### Table of volume per atom and density for crystals of space group Fm-3m

Here are 7 crystals of space group Fm-3m with their volume per atom and density, calculated with PBE+D3(BJ) using the unnamed code. Only the mean atomic mass is not a result of the calculations, since it follows from the formula.

```
crystal     volume per atom (Å³)  density (g/cm³)  mean atomic mass (u)
Cs2AgBiBr6                  36.1              4.9                 106.2
SnTe3                       26.2              8.0                 125.4
Sn3Se                       24.8              7.3                 108.8
GaSb3                       24.3              7.4                 108.8
Na2AgAsF6                   16.9              3.4                  34.3
Ti3Al                       15.9              4.4                  42.6
AlNi3                       11.0              7.7                  50.8
```

Broadly speaking, a crystal with a higher mean atomic mass also has a higher density, but the pattern is not strict. Against this, Sn3Se has a higher mean atomic mass than AlNi3 (108.8 u against 50.8 u), while its density is lower: 7.3 g/cm³ against 7.7 g/cm³.

Sn3Se has the heavier atoms, yet it is less dense than AlNi3. The reason is that its atoms take up more room, 24.8 Å³ per atom against 11.0 Å³, and density is mean atomic mass divided by volume per atom. Looking at density, SnTe3 comes out highest at 8.0 g/cm³ and Na2AgAsF6 lowest at 3.4 g/cm³.